Films that contain lithium: density of states near the Fermi level and work function

Below you find the density of states near the Fermi level and work function of 10 films that contain lithium. None of these values were measured. They were calculated with PBE in SIESTA 5.4.2. The structures used here were not relaxed with the same method. They were relaxed beforehand with PBEsol.

| crystal | crystal structure | film | DOS within 0.2 eV of the Fermi level (states/eV per atom) | work function (eV) |
|---|---|---|---|---|
| Li5Al4(10-10) | P-3m1 | 3.8 Å | 0.4 | 2.0 |
| Na2Li4InSb(10-10) | R-3m | 4.2 Å | 0.3 | 2.0 |
| Sr2LiGe3(010) | Pnnm | 11.7 Å | 0.2 | 2.0 |
| Li6ZnAg(10-10) | R-3m | 3.9 Å | 0.4 | 2.1 |
| Li2Mg3Au(10-10) | P-3m1 | 4.0 Å | 0.4 | 2.3 |
| LiTlGe(10-10) | P6_3mc | 7.8 Å | 0.3 | 3.1 |
| Li3GaIn(11-20) | R3m | 4.5 Å | 0.3 | 3.1 |
| LiPd2Ge(110) | Heusler | 4.2 Å | 0.4 | 3.8 |
| LiC6(10-10) | P6/mmm | 3.7 Å | 0.2 | 6.2 |
| Li2AgF6(100) | P4_2/mnm | 7.1 Å | 0.4 | 8.7 |

The density of states near the Fermi level does not rise or fall in any clear way with the work function. For these crystals, the two seem unrelated.